This table lists the minimum optical phonon frequency, elastic constant C33, longitudinal speed of sound and Young's modulus of 6 crystals of space group I4/mmm that contain chlorine, calculated with PET-OMAD-S in UPET.

```
crystal,min. optical phonon at Γ (cm⁻¹),C33 (GPa),longitudinal speed of sound (km/s),Young's modulus (GPa)
Pb4CCl4,-119,54.4,2.7,12.9
Ba3In2Cl2O5,15,86.9,4.4,82.8
Ag3BrCl2,21,79.8,3.2,24.2
K3BrCl2,39,38.5,3.5,22.5
K2Na3Cl5,40,47.6,4.2,29.5
Ca4CCl4,48,65.3,5.7,71.2
```

On the whole, a higher longitudinal speed of sound goes along with a higher Young's modulus in this table. K3BrCl2 doesn't follow this tendency: its longitudinal speed of sound is higher than that of Ag3BrCl2 (3.5 km/s against 3.2 km/s), yet its Young's modulus is lower (22.5 GPa against 24.2 GPa). Ca4CCl4 comes out on top for longitudinal speed of sound with 5.7 km/s, while Pb4CCl4 sits at the bottom with 2.7 km/s. Heads-up on the phonon frequencies: negative entries mark imaginary frequencies, which show that the structure is unstable in this form.